A table of mean nearest-neighbour distance and surface energy for films that contain zinc

Listed below are 16 films that contain zinc with their mean nearest-neighbour distance and surface energy, each worked out in MACE with MACE-MPA-0+D3(BJ).

```
crystal           crystal structure    film  mean nearest-neighbour distance (Å)  surface energy (J/m²)
ZnSiN2(11-20)                  P3m1   6.1 Å                                 1.76                   1.45
MgZnO2(010)                    C2/m   6.0 Å                                 2.02                   2.13
MgZnSeS(11-20)                 P3m1   8.1 Å                                 2.37                   0.53
ZnSn2O5(001)                   Cmcm   5.1 Å                                 1.99                   1.85
Mg2Zn3O5(100)                  C2/m  10.2 Å                                 2.07                   1.38
ZnSe2(110)                     Pa-3   6.6 Å                                 2.44                   0.61
Mg3ZnO4(11-20)                 R-3m   4.5 Å                                 2.06                   2.41
ZnHgS2(11-20)                   R3m   4.0 Å                                 2.34                   0.38
ZnGeN2(100)                  Pna2_1  10.9 Å                                 1.88                   1.90
ZnSnO3(100)                    C2/m   6.3 Å                                 1.97                   0.91
ZnO(110)                  rock salt   9.2 Å                                 2.08                   1.82
Zn4CdSe5(100)                 I-4m2   8.2 Å                                 2.44                   0.52
ZnHgSeS(11-20)                 P3m1   4.1 Å                                 2.38                   0.36
ZrZnO3(11-20)                   R3c   5.3 Å                                 1.97                   1.40
ZnHg2SeS2(11-20)               P3m1   6.2 Å                                 2.45                   0.36
MgZnCdO3(11-20)                P3m1   6.7 Å                                 1.97                   1.16
```

Mg2Zn3O5(100) and Mg3ZnO4(11-20) are almost twins in mean nearest-neighbour distance (2.07 Å and 2.06 Å) but not in surface energy, where they reach 1.38 J/m² and 2.41 J/m². If you sort the crystals by mean nearest-neighbour distance, the surface energy generally falls as you go, if not at every single step. Mg3ZnO4(11-20) goes against this: its mean nearest-neighbour distance is larger than that of ZnSiN2(11-20) (2.06 Å against 1.76 Å), yet its surface energy is higher (2.41 J/m² against 1.45 J/m²).